## Crystals of the Cu3Au type: calculated Fermi velocity, elastic constant C12 and shear modulus

Here we have 12 crystals of the Cu3Au type, and for each of them the Fermi velocity, elastic constant C12 and shear modulus as calculated with r2SCAN. The calculations were run in the unnamed code.

| crystal | mean Fermi velocity (×10⁵ m/s) | C12 (GPa) | shear modulus (GPa) |
|---|---|---|---|
| NiMo3 | 5.46 | 233.9 | 77.57 |
| PdPt3 | 3.11 | 224.0 | 60.17 |
| ZnPt3 | 4.63 | 202.6 | 75.17 |
| VRh3 | 5.12 | 197.1 | 171.50 |
| CoPt3 | 4.14 | 195.3 | 97.97 |
| ThPt3 | 2.17 | 152.3 | 45.33 |
| ThRh3 | 4.62 | 137.0 | 78.59 |
| Ti3Au | 1.95 | 125.7 | 23.19 |
| Cd3Pd | 12.76 | 86.7 | 26.63 |
| AuSn3 | 9.89 | 64.5 | 4.18 |
| LuIn3 | 8.31 | 44.0 | 27.67 |
| LuMg3 | 5.75 | 43.5 | 14.17 |

The shear modulus spans from 4.18 GPa for AuSn3 up to 171.50 GPa for VRh3. The elastic constant C12 and the shear modulus tend to move together. A higher elastic constant C12 usually comes with a higher shear modulus, but not in every case. One exception is NiMo3 compared with VRh3. Although the elastic constant C12 of NiMo3 is higher, at 233.9 GPa against 197.1 GPa, its shear modulus of 77.57 GPa is lower than the 171.50 GPa of VRh3. A close match in elastic constant C12 does not guarantee one in shear modulus. VRh3 and CoPt3, at 197.1 GPa and 195.3 GPa, have shear moduli of 171.50 GPa and 97.97 GPa.